### Computed change in volume per atom, substitution energy and density of states near the Fermi level for antimony-doped crystals that contain silicon

The following table holds change in volume per atom, substitution energy and density of states near the Fermi level of 9 antimony-doped crystals that contain silicon, as computed with HSE06 in the unnamed code.

| crystal | crystal structure | defect | change in volume (%) | substitution energy (eV) | DOS within 0.4 eV of the Fermi level (states/eV per atom) |
|---|---|---|---|---|---|
| WSi2 | I4/mmm | Sb-doped, cell of 48 atoms | 2.41 | 8.171 | 0.2 |
| TiSi | Pnma | Sb-doped, cell of 32 atoms | 2.88 | 5.430 | 0.3 |
| CoSi2 | fluorite | Sb-doped, cell of 24 atoms | 7.18 | 3.739 | 0.2 |
| Ti6SiGe2 | P-62m | Sb-doped, cell of 54 atoms | 1.18 | 1.415 | 0.4 |
| Nb5Si3 | P6_3/mcm | Sb-doped, cell of 32 atoms | 1.67 | 1.299 | 0.4 |
| HfSi2 | Cmcm | Sb-doped, cell of 30 atoms | 2.04 | 1.053 | 0.3 |
| Hf5Si3 | P6_3/mcm | Sb-doped, cell of 32 atoms | 1.48 | 0.848 | 0.4 |
| Nb3Si | Pm-3n | Sb-doped, cell of 32 atoms | 1.48 | 0.155 | 0.8 |
| Y5Si3 | P6_3/mcm | Sb-doped, cell of 32 atoms | 0.91 | −0.796 | 0.4 |

The substitution energy and the density of states near the Fermi level tend to move in opposite directions: a higher substitution energy usually comes with a lower density of states near the Fermi level. Compare Sb-doped Ti6SiGe2 with Sb-doped HfSi2: the substitution energy of Sb-doped Ti6SiGe2 is higher (1.415 eV against 1.053 eV), and still its density of states near the Fermi level is higher, at 0.4 states/eV per atom against 0.3 states/eV per atom. The substitution energy is highest for Sb-doped WSi2 (8.171 eV) and lowest for Sb-doped Y5Si3 (−0.796 eV).